# Computed density of states near the Fermi level, work function and mean nearest-neighbour distance of films that contain zirconium

Below are the density of states near the Fermi level, work function and mean nearest-neighbour distance of 11 films that contain zirconium. None of these numbers are measured. They come from PBEsol calculations done in GPAW 26.7.0.

\begin{tabular}{lrrrrr}
\hline
crystal & crystal structure & film & DOS within 0.2 eV of the Fermi level (states/eV per atom) & work function (eV) & mean nearest-neighbour distance (Å) \\
\hline
ZrTiSi4(110) & F222 & 6.4 Å & 0.558 & 4.04 & 2.4990 \\
Zr2Ir(101) & I4/mcm & 10.6 Å & 1.156 & 3.82 & 2.6728 \\
Zr3Hf2B10(11-20) & – & 8 Å, Hf at the surface & 0.449 & 4.33 & 2.0064 \\
Zr5Ga9Si6(100) & – & 10 Å, Si at the surface & 0.320 & 4.27 & 2.6789 \\
Zr2Al(11-20) & P6\_3/mmc & 7.3 Å & 1.304 & 4.22 & 2.8320 \\
Zr2Hf2CuAu(100) & C2/m & 11.2 Å & 1.429 & 4.02 & 2.8033 \\
ZrNi(001) & Cmcm & 10.0 Å & 0.855 & 3.99 & 2.5570 \\
ZrAl2B6(10-11) & – & 12 Å, Zr at the surface & 0.207 & 3.95 & 1.9089 \\
Zr3MoC4(010) & C2/m & 4.9 Å & 0.438 & 3.60 & 2.1427 \\
RbZrFeAs2(100) & I-4m2 & 6.3 Å & 0.637 & 3.65 & 2.6776 \\
ZrNb3C2(100) & – & 11 Å, Zr at the surface & 0.825 & 3.30 & 2.1564 \\
\hline
\end{tabular}

Zr2Al(11-20) has the largest mean nearest-neighbour distance, at 2.8320 Å, while ZrAl2B6(10-11) has the smallest, at 1.9089 Å. In most cases, a crystal whose mean nearest-neighbour distance is larger also has a density of states near the Fermi level that is higher. The trend does not hold everywhere. Zr5Ga9Si6(100) has a larger mean nearest-neighbour distance than ZrNb3C2(100) (2.6789 Å vs. 2.1564 Å), and still its density of states near the Fermi level (0.320 states/eV per atom) is lower than that of ZrNb3C2(100) (0.825 states/eV per atom). With mean nearest-neighbour distances of 2.6728 Å and 2.6776 Å, Zr2Ir(101) and RbZrFeAs2(100) are very close in mean nearest-neighbour distance. Their densities of states near the Fermi level, 1.156 states/eV per atom and 0.637 states/eV per atom, are not.